**Minimum direct gaps for a set of crystals of space group P3m1**

For 7 crystals of space group P3m1, the minimum direct gaps were calculated with LDA using GPAW 26.7.0. The results are collected in the following table. All calculations start from geometries relaxed with PBE+D3(BJ). The mean atomic mass is derived from the formula alone and does not come from the calculations.

```
crystal	minimum direct gap (eV)	mean atomic mass (u)
Al3Ga5Te8	0.70	90.6
WTeSe	0.74	130.1
Al3Ga5Se8	1.03	66.3
Hf2SeS3	1.22	88.7
W4Se3S5	1.25	94.4
Al3Ga5S8	1.78	42.9
ScAlO3	3.54	24.0
```

There is a general tendency for the minimum direct gap to be smaller in crystals whose mean atomic mass is higher. Comparing W4Se3S5 with Al3Ga5Se8 gives a counterexample. The mean atomic mass is higher for W4Se3S5 (94.4 u against 66.3 u), while the minimum direct gap is larger (1.25 eV against 1.03 eV). Along Al3Ga5S8 1.78 eV, Al3Ga5Se8 1.03 eV, Al3Ga5Te8 0.70 eV, where a single element moves down its group, each step brings a smaller value of the minimum direct gap.